Calculated volume per atom, minimum optical phonon frequency and maximum zone-centre phonon frequency without LO shift for crystals of space group I4/mmm

This table covers 11 crystals of space group I4/mmm. It gives their volume per atom, minimum optical phonon frequency and maximum zone-centre phonon frequency without LO shift, calculated with PET-MAD-S 1.6. The program was UPET. Unlike the other columns, the mean atomic mass follows from the formula.

| crystal | volume per atom (Å³) | min. optical phonon at Γ (cm⁻¹) | mean atomic mass (u) | max. phonon at Γ, no LO shift (cm⁻¹) |
|---|---|---|---|---|
| NbAl3 | 15.76 | 182 | 43.5 | 348.4 |
| Li3Zn | 16.47 | 168 | 21.5 | 383.3 |
| YRh2Si2 | 16.25 | 143 | 70.2 | 433.5 |
| ZrAl3 | 17.30 | 120 | 43.0 | 332.0 |
| SrFe2As2 | 17.97 | 111 | 69.8 | 319.3 |
| HfTa2NbC4 | 11.39 | 108 | 85.2 | 653.9 |
| BaAl4 | 23.61 | 101 | 49.1 | 311.4 |
| Nb2W3 | 16.80 | 94 | 147.5 | 218.4 |
| GaPb4 | 29.01 | 21 | 179.7 | 107.8 |
| Pb3Te2S | 32.41 | −97 | 151.5 | 165.2 |
| ZnPb2Te3 | 31.87 | −108 | 143.8 | 158.1 |

The maximum zone-centre phonon frequency without LO shift and the volume per atom tend to move in opposite directions. A higher maximum zone-centre phonon frequency without LO shift usually comes with a smaller volume per atom. Compare SrFe2As2 and Nb2W3. The maximum zone-centre phonon frequency without LO shift of SrFe2As2 is higher: 319.3 cm⁻¹ against 218.4 cm⁻¹. But its volume per atom is larger: 17.97 Å³ against 16.80 Å³.

Negative values in the table are imaginary frequencies. Where one appears, the structure is not stable as given.